Calculated elastic constant C33, elastic constant C12 and minimum optical phonon frequency of crystals that contain antimony

For 8 crystals that contain antimony, I calculated the elastic constant C33, elastic constant C12 and minimum optical phonon frequency with GFN1-xTB as implemented in tblite. The results are collected in the following table.

| crystal | C33 (GPa) | C12 (GPa) | min. optical phonon at Γ (cm⁻¹) |
|---|---|---|---|
| Ga2InSbN4 (P-42m) | 146.66 | 83.7 | 70.5 |
| AlGa3SbP3 (R3m) | 118.88 | 46.7 | 66.5 |
| Ga4SbAs2P (I-42m) | 86.28 | 45.6 | 54.1 |
| Ga5SbAs4 (I-4m2) | 81.69 | 26.8 | 32.5 |
| AlGa4SbAs4 (I-4m2) | 80.46 | 30.3 | 30.9 |
| Ga6SbAs2P3 (P3m1) | 133.18 | 50.3 | 26.7 |
| AlGa4SbAs4 (R3m) | 106.59 | 42.7 | 24.8 |
| Al2Ga5SbAs6 (R3m) | 109.98 | 54.7 | 17.3 |

The lowest elastic constant C12 in this set is that of Ga5SbAs4 (26.8 GPa), and the highest is that of Ga2InSbN4 (83.7 GPa). There is a general tendency for the elastic constant C12 to be higher when the elastic constant C33 is higher. For AlGa3SbP3 and Al2Ga5SbAs6, the trend is reversed: AlGa3SbP3 has the higher elastic constant C33 of the two (118.88 GPa and 109.98 GPa), but the elastic constant C12 of AlGa3SbP3 (46.7 GPa) is lower than that of Al2Ga5SbAs6 (54.7 GPa). I should add that these results say nothing about whether each crystal can actually be made. Some have not been made and exist only on paper.